# Electron affinity, minimum direct gap and ionisation energy across films that contain aluminium

The electron affinity, minimum direct gap and ionisation energy below were calculated for 16 films that contain aluminium with rSCAN, using VASP. Structures come from an earlier relaxation with PBE.

| crystal | crystal structure | film | electron affinity (eV) | minimum direct gap (eV) | ionisation energy (eV) |
|---|---|---|---|---|---|
| TaAlO4(110) | I4_1md | 9.2 Å | 4.9 | 3.5 | 8.412 |
| Al3PN2(110) | Cmc2_1 | 15.1 Å | 3.1 | 3.1 | 5.965 |
| AlP(11-20) | wurtzite | 3.9 Å | 3.7 | 2.7 | 6.271 |
| Al5As3P2(11-20) | R3m | 4.0 Å | 3.7 | 2.5 | 6.108 |
| Al2InAs2P(100) | Imm2 | 4.1 Å | 3.7 | 2.3 | 5.845 |
| GaAlN2(11-20) | R3m | 7.9 Å | 3.7 | 2.2 | 5.903 |
| Al5As2P3(11-20) | R3m | 7.9 Å | 4.3 | 1.8 | 5.909 |
| Al3Ga2As5(100) | I-4m2 | 8.1 Å | 4.1 | 1.8 | 5.535 |
| AlAs(110) | – | 10 Å, As at the surface | 4.6 | 1.6 | 5.659 |
| Al2AsP(11-20) | R3m | 9.9 Å | 4.6 | 1.6 | 5.810 |
| Al3SbAs2(100) | I-4m2 | 8.3 Å | 4.2 | 1.5 | 5.276 |
| AlSb(110) | zinc blende | 11.0 Å | 4.3 | 1.4 | 5.125 |
| Al2Ga3As5(100) | Imm2 | 8.1 Å | 4.0 | 1.4 | 5.451 |
| Al5Sb2As3(110) | – | 10 Å, Sb at the surface | 4.5 | 1.3 | 5.020 |
| AlGa2SbAs2(11-20) | P3m1 | 10.4 Å | 4.2 | 1.2 | 5.152 |
| AlGaPN(11-20) | P3m1 | 10.6 Å | 4.7 | 0.7 | 5.320 |

Of all entries, TaAlO4(110) has the largest minimum direct gap (3.5 eV) and AlGaPN(11-20) the smallest minimum direct gap (0.7 eV). Where the minimum direct gap is larger, the ionisation energy is usually higher too. AlSb(110) goes against this: its minimum direct gap is larger than that of AlGaPN(11-20) (1.4 eV against 0.7 eV), yet its ionisation energy is lower (5.125 eV against 5.320 eV). Mean minimum direct gap: 1.4 eV for the 4 crystals that contain antimony, 2.1 eV for the others.